We calculated the density, volume per atom and formation energy of 12 crystals that contain germanium with PET-OMat-S in UPET. The results are collected in the table below.

| crystal | structure | density (g/cm³) | volume per atom (Å³) | formation energy (eV/atom) |
|---|---|---|---|---|
| PdPtSiGe | P2_1 | 10.112 | 16.5 | −0.41 |
| Zr4Ta2NiGe2 | Amm2 | 9.239 | 18.6 | −0.41 |
| NiRuGe2 | Heusler | 9.207 | 13.8 | −0.01 |
| NiGe | NiAs type | 7.707 | 14.1 | −0.27 |
| NbGe3 | I4/mmm | 7.357 | 17.5 | 0.12 |
| BaNi2Ge2 | I4/mmm | 6.464 | 20.6 | −0.46 |
| GeBi2S4 | I-4m2 | 5.846 | 25.1 | −0.21 |
| CdGe4Te3Se2 | I4mm | 5.837 | 26.8 | −0.17 |
| In3Ge2BiS8 | C222 | 4.965 | 22.8 | −0.30 |
| SiGe2 | P3m1 | 4.250 | 22.6 | 0.02 |
| SiGe | Pm | 3.809 | 22.0 | 0.02 |
| Si2Ge | P3m1 | 3.331 | 21.4 | 0.02 |

Among these crystals, the density ranges from 3.331 g/cm³ for Si2Ge to 10.112 g/cm³ for PdPtSiGe. The table shows a tendency for the volume per atom to decrease as the density increases. Some crystals do not fit this tendency.

Compare GeBi2S4 and Si2Ge. GeBi2S4 has the higher density, 5.846 g/cm³ against 3.331 g/cm³. Its volume per atom, however, is larger: 25.1 Å³ against 21.4 Å³. At first it may seem odd that GeBi2S4 has the larger volume per atom but the higher density. Density, however, is the mean atomic mass divided by the volume per atom. The mean atomic mass of GeBi2S4 is 88.40 u, against 42.93 u for Si2Ge, and this difference in mass is large enough to decide the comparison. A further exception is CdGe4Te3Se2 compared with SiGe. The density of CdGe4Te3Se2 is higher (5.837 g/cm³ versus 3.809 g/cm³), while its volume per atom is larger (26.8 Å³ versus 22.0 Å³). The mean atomic mass explains the result. For CdGe4Te3Se2 it is 94.37 u, and for SiGe it is 50.36 u. Because density equals mean atomic mass over volume per atom, the heavier atoms make CdGe4Te3Se2 the denser crystal, although each of its atoms takes up more room. For the 4 crystals that contain nickel, the mean density is 8.154 g/cm³, compared with 5.688 g/cm³ for the others.